# Memo on maximum shift of a host atom, defect formation energy and outward shift of the neighbours of point defects in crystals that contain nitrogen

The maximum shift of a host atom, defect formation energy and outward shift of the neighbours of 15 point defects in crystals that contain nitrogen are tabulated below. I obtained them from calculations with PET-OMAD-S, carried out in UPET.

| crystal | crystal structure | defect | max. shift of a host atom (Å) | defect formation energy (eV) | mean outward shift of neighbours (Å) |
|---|---|---|---|---|---|
| Sc3AlN4 | Pmmm | Sc-on-Al antisite, +0.75% biaxial strain in the (100) plane, cell of 32 atoms | 0.072 | −2.01 | 0.06 |
| NbAlN2 | P-3m1 | Nb-on-Al antisite, +2.4% biaxial strain in the (0001) plane, cell of 36 atoms | 0.055 | 0.75 | 0.05 |
| Zr3CN2 | I4/mmm | N-on-C antisite, cell of 30 atoms | 0.016 | −1.91 | 0.01 |
| TaNbN2 | Amm2 | Ta vacancy, +3% biaxial strain in the (11-20) plane, cell of 31 atoms | 0.152 | 1.88 | 0.11 |
| Zr2HfCN2 | P3m1 | N vacancy (next to 6 Zr), cell of 23 atoms | 0.059 | 3.56 | 0.05 |
| Al3Ga3PN5 | P3m1 | Ga vacancy (site 1 of 3), cell of 35 atoms | 0.511 | 4.66 | 0.42 |
| Zr2Hf2N3 | R3m | N vacancy (next to 3 Hf and 3 Zr), cell of 27 atoms | 0.049 | 3.29 | 0.03 |
| WMoN2 | Pmm2 | N vacancy (next to 4 Mo and 2 W), cell of 31 atoms | 0.035 | 0.85 | −0.02 |
| Ge3Sn3N8 | Imm2 | Ge vacancy (6-fold site), cell of 27 atoms | 0.857 | 5.69 | 0.48 |
| ZrHf3Ti2N6 | C2/m | Ti vacancy, cell of 23 atoms | 0.107 | 3.06 | 0.09 |
| Ti4Al2CN | P-3m1 | N vacancy, cell of 31 atoms | 0.050 | 5.01 | 0.05 |
| CrMoCN | P-6m2 | C-on-N antisite, cell of 32 atoms | 0.016 | 1.08 | 0.00 |
| Lu3In2N5 | C2/m | N vacancy (site 1 of 3), cell of 29 atoms | 0.054 | 1.63 | −0.01 |
| TaNb2CN2 | P3m1 | Ta vacancy, cell of 23 atoms | 0.130 | 4.64 | 0.11 |
| AlGaAsN | P3m1 | Al-on-Ga antisite, cell of 36 atoms | 0.071 | −1.08 | −0.07 |

Sorting the table by maximum shift of a host atom puts most crystals in a similar order by outward shift of the neighbours, so a larger maximum shift of a host atom usually means a larger outward shift of the neighbours. I find that the Al-on-Ga antisite in AlGaAsN and the N vacancy in Zr2Hf2N3 break the tendency. The Al-on-Ga antisite in AlGaAsN has the larger maximum shift of a host atom (0.071 Å to 0.049 Å), while its outward shift of the neighbours, −0.07 Å, is smaller than that of the N vacancy in Zr2Hf2N3, 0.03 Å.